# Table of crystals of space group I4/mmm that contain tin with c-axis Drude plasma energy and lattice parameter a

This table holds c-axis Drude plasma energy and lattice parameter a of 6 crystals of space group I4/mmm that contain tin. None of it is measured. I calculated everything with PBE in VASP.

\begin{tabular}{lrr}
\hline
crystal & c-axis Drude plasma energy (eV) & a (Å) \\
\hline
InSn3 & 9.681 & 4.9947 \\
In3Sn & 9.338 & 4.8164 \\
CuAuSn & 5.892 & 4.1661 \\
LaNi2Sn2 & 5.091 & 4.5001 \\
CuPdSn & 4.923 & 3.8781 \\
NiCuSn & 4.531 & 3.7205 \\
\hline
\end{tabular}

- A larger lattice parameter a tends to go with a higher c-axis Drude plasma energy, though not in every case.
- Compare LaNi2Sn2 and CuAuSn. The lattice parameter a of LaNi2Sn2 is larger (4.5001 Å against 4.1661 Å), but its c-axis Drude plasma energy, 5.091 eV, is lower than that of CuAuSn, 5.892 eV.
- Of all entries, InSn3 has the highest c-axis Drude plasma energy (9.681 eV) and NiCuSn the lowest (4.531 eV).
- The 3 crystals that contain copper have a mean c-axis Drude plasma energy of 5.115 eV. The others average 8.037 eV.